The table lists 8 films with (010) faces with their minimum direct gap and ionisation energy, calculated with HSE03 in VASP. The calculations used structures previously relaxed with r2SCAN.

| crystal | crystal structure | film | minimum direct gap (eV) | ionisation energy (eV) |
|---|---|---|---|---|
| Sc4AlN5(010) | Immm | 4.4 Å | 1.7 | 3.95 |
| ScOF(010) | P2_1/c | 5.1 Å | 3.3 | 4.55 |
| Ga3AsN2(010) | Cmc2_1 | 8.9 Å | 2.0 | 5.59 |
| YScN2(010) | C2/m | 9.9 Å | 1.6 | 3.55 |
| Al2InSb3(010) | Imm2 | 6.7 Å | 1.0 | 5.07 |
| SiGeSnN4(010) | P2_1/m | 7.9 Å | 0.9 | 6.23 |
| TiSiO4(010) | Cmmm | 6.3 Å | 2.7 | 8.65 |
| GaIn2Sb3(010) | Imm2 | 20.3 Å | 0.6 | 4.68 |

The minimum direct gap of ScOF(010), 3.3 eV, is the largest minimum direct gap in the table. At the other end stands GaIn2Sb3(010) with 0.6 eV. The minimum direct gap is of no clear help in judging the ionisation energy for these crystals.